## Results for crystals of space group Fm-3m that contain bromine: band gap, lattice parameter a and formation energy

The following table summarises band gap, lattice parameter a and formation energy for 8 crystals of space group Fm-3m that contain bromine. The values were computed in Quantum ESPRESSO at the PBE level.

```
crystal,band gap (eV),a (Å),formation energy (eV/atom)
Cs2InBiBr6,0.891,11.97,-1.303
Na2YAuBr6,1.572,11.20,-1.272
Rb2TeBr6,2.053,11.10,-1.154
Rb2SnBr6,1.277,11.00,-1.313
Rb2WBr6,0.000,10.73,-1.127
K2GeBr6,0.618,10.59,-1.161
K2PtBr6,1.121,10.54,-1.098
Li6Br3N,2.222,9.01,-1.104
```

Crystals with a larger lattice parameter a tend to have a lower formation energy, though not without exceptions. The tendency does not hold for Na2YAuBr6 compared with Rb2SnBr6. With lattice parameter a values of 11.20 Å and 11.00 Å, their formation energies are −1.272 eV/atom and −1.313 eV/atom, so the formation energy of Na2YAuBr6 is higher. The lattice parameter a is largest for Cs2InBiBr6, with 11.97 Å, and smallest for Li6Br3N, with 9.01 Å.